We look at 12 crystals of space group R-3c. Their minimum direct gaps were calculated with HSE06@PBE. The code was GPAW. These calculations start from structures relaxed with PBE. Unlike the other columns, the mean atomic mass is not computed. The formula gives it.

\begin{tabular}{lrr}
\hline
crystal & minimum direct gap (eV) & mean atomic mass (u) \\
\hline
KH3F4 & 9.6 & 15 \\
Al2O3 & 7.7 & 20 \\
ZnCO3 & 6.6 & 25 \\
LaAlO3 & 6.1 & 43 \\
InBO3 & 4.8 & 35 \\
Sr3MgPtO6 & 4.3 & 53 \\
Rb3AuO2 & 3.3 & 81 \\
Cs6Cl4O & 3.3 & 87 \\
Cs6I4O & 3.2 & 120 \\
Cs6Br4O & 3.2 & 103 \\
Ba4PdO6 & 2.8 & 68 \\
LiBiO3 & 1.5 & 53 \\
\hline
\end{tabular}

The minimum direct gap ranges from 1.5 eV for LiBiO3 to 9.6 eV for KH3F4. Sort the crystals by minimum direct gap. The mean atomic mass then mostly falls along the list. So a larger minimum direct gap tends to go with a lower mean atomic mass. The tendency does not hold for Cs6Cl4O and LiBiO3. The minimum direct gap is 3.3 eV for Cs6Cl4O and 1.5 eV for LiBiO3. The mean atomic mass is 87 u for Cs6Cl4O and 53 u for LiBiO3, so higher for Cs6Cl4O.